Here we look at 16 point defects in crystals that contain sulfur. The table shows their distance to the site's neighbours and change in volume per atom. We calculated these values with r2SCAN, using the unnamed plane-wave code.

```
crystal	crystal structure	defect	mean distance to neighbours (Å)	change in volume (%)
GaCuS2	Cm	25% Mg, −1% biaxial strain in the (10-10) plane	2.427	4.6
SnS2	Fd-3m	Na-doped, cell of 24 atoms	3.018	4.4
Ag2HgSiSe2S2	C2	Br-doped, cell of 32 atoms	2.306	3.4
CsCSN	Pnma	12.5% Sb	2.077	3.1
TiS2	I4_1/amd	Zr-doped, cell of 24 atoms	2.546	2.6
NiS	R3m	16.7% Cu	2.428	2.2
MgS	P6_3mc	In-doped, cell of 32 atoms	2.651	1.9
ScS	rock salt	In-doped, cell of 54 atoms	2.753	1.7
TiS	WC type	Cl-doped, cell of 54 atoms	2.524	0.2
CdS	rock salt	Sc-doped, cell of 32 atoms	2.637	0.1
MgHgS2	Cm	Au-doped, cell of 32 atoms	2.533	0.0
PdS	P4_2/m	Cu-doped, cell of 32 atoms	2.327	-0.3
Cd3Hg2SeS4	I-4m2	Al-doped, cell of 30 atoms	2.286	-0.5
CdHgTeS	R3m	Ag-doped, cell of 28 atoms	2.666	-1.1
GaCuHg2S4	I-4	25% Ag	2.527	-1.5
ZnS	zinc blende	25% Cu	2.278	-2.9
```

The distance to the site's neighbours does not rise or fall in any clear way with the change in volume per atom. For these crystals, the two seem unrelated.